**Transverse speed of sound and density for a set of crystals that contain zinc**

Here are the transverse speed of sound and density for 12 crystals that contain zinc. All values were calculated with PBE, using the unnamed plane-wave code.

```
crystal     structure  transverse speed of sound (km/s)  density (g/cm³)
CdZnS2            R3m                               2.3             4.37
ZnTe           P6_222                               2.1             6.02
Zn3Te2Se         P3m1                               2.1             5.34
ZnO         rock salt                               3.0             6.66
La4Mg3Zn        Im-3m                               2.1             4.81
ZnCdO2         P4/mmm                               2.6             7.23
Zn2SiGeAs4        I-4                               2.9             4.83
Zn3CdSeS3          Cm                               2.4             4.48
Nb2ZnCdO7          C2                               2.0             4.81
ZnCdGeO4         Pmma                               3.0             6.13
Zn2Hg2SeS3       P3m1                               1.8             6.06
Li4Zn4AsP3      P-43m                               3.5             3.89
```

The lowest density belongs to Li4Zn4AsP3, at 3.89 g/cm³. The highest belongs to ZnCdO2, at 7.23 g/cm³. I don't see a clear connection between the transverse speed of sound and the density in these results. The 4 crystals that contain oxygen have a mean density of 6.21 g/cm³, the others one of 4.97 g/cm³.